# Densities of states near the Fermi level of crystals of three elements

This report covers 11 crystals of three elements. Their densities of states near the Fermi level were obtained from LDA calculations carried out with FLEUR. We list the mean atomic mass as well, but it is fixed by the formula and not computed in these runs.

```
crystal	structure	DOS within 0.2 eV of the Fermi level (states/eV per atom)	mean atomic mass (u)
CsHg4As3	P4/mmm	0.389	145.00
HfTa2C3	Immm	0.273	96.07
YCu4Pt	F-43m	0.589	89.70
ZnNiCu2	P4/mmm	0.266	62.79
LuCu4Pt	F-43m	0.597	104.04
NaZn2Al2	I4/mmm	0.373	41.54
ScZr2C3	I4/mmm	0.320	43.91
VCoSe4	Cmmm	0.792	70.96
Hf5CN4	R-3m	0.278	96.05
Al2PdSn2	P-3m1	0.420	79.56
ZrHfN2	P-6m2	0.252	74.43
```

The density of states near the Fermi level spans the range from 0.252 states/eV per atom for ZrHfN2 to 0.792 states/eV per atom for VCoSe4. In this table the mean atomic mass and the density of states near the Fermi level show no clear relation to each other. Averaged over the 3 crystals that contain hafnium, the density of states near the Fermi level is 0.268 states/eV per atom. For the remaining crystals the average is 0.468 states/eV per atom.